## Computed formation energy, band gap, mean nearest-neighbour distance and density for crystals that contain strontium

The table lists the formation energy, band gap, mean nearest-neighbour distance and density of 8 crystals that contain strontium. All values come from calculations with PBE in GPAW 26.7.0.

```
crystal            formation energy (eV/atom)  band gap (eV)  mean nearest-neighbour distance (Å)  density (g/cm³)
SrCaTi2O6 (I4mm)                      -3.0954          2.067                                 2.02              4.3
SrB6 (Pm-3m)                          -0.4478          0.000                                 1.90              3.4
Sr2Si (Pnma)                          -0.3664          0.376                                 3.21              3.4
SrCaMn2Bi4 (P4mm)                     -0.2466          0.000                                 3.09              7.7
Sr2TiSi2O8 (P4bm)                     -2.9434          4.005                                 1.80              3.7
BaSrZr2S6 (P-6m2)                     -1.7313          0.000                                 2.73              3.9
BaSrMgWO6 (F-43m)                     -2.7202          2.853                                 2.14              6.6
SrGa2In2 (Imm2)                       -0.3244          0.000                                 2.89              5.8
```

The 3 crystals that contain oxygen have a mean band gap of 2.975 eV, the others a mean of 0.075 eV. The table shows a tendency for the band gap to be smaller when the formation energy is higher. Against the trend, the band gap of Sr2Si is larger than that of BaSrZr2S6, 0.376 eV against 0.000 eV, although its formation energy is higher, -0.3664 eV/atom against -1.7313 eV/atom. PBE tends to give slightly larger volumes than measurement, and correspondingly slightly lower densities. Whether all of these crystals can be made does not follow from such calculations. Some exist only on paper.